Calculated elastic constant C44, Poisson's ratio and volume per atom of crystals with the zinc-blende structure

Below are the elastic constant C44, Poisson's ratio and volume per atom for 9 crystals with the zinc-blende structure. I obtained every value from MACE-MPA-0 calculations run in MACE 0.3.16.

```
crystal  C44 (GPa)  Poisson's ratio  volume per atom (Å³)
AlN         164.18           0.2634                  10.7
SnC          75.56           0.3392                  16.1
CdO          29.97           0.4064                  17.1
ScN          57.00           0.3691                  14.7
TiC          69.65           0.3680                  13.1
AlP          62.96           0.2996                  20.7
ZrC          64.49           0.3701                  16.3
HgTe         20.94           0.3307                  37.1
CuCl         12.99           0.3819                  20.0
```

On the whole, a lower elastic constant C44 is mostly found in the crystals whose volume per atom is larger. The trend does not hold for AlP and CdO. Although the volume per atom of AlP is larger (20.7 Å³ compared with 17.1 Å³), its elastic constant C44 of 62.96 GPa is higher than the 29.97 GPa of CdO. Of the crystals in the table, HgTe has the largest volume per atom (37.1 Å³) and AlN the smallest volume per atom (10.7 Å³).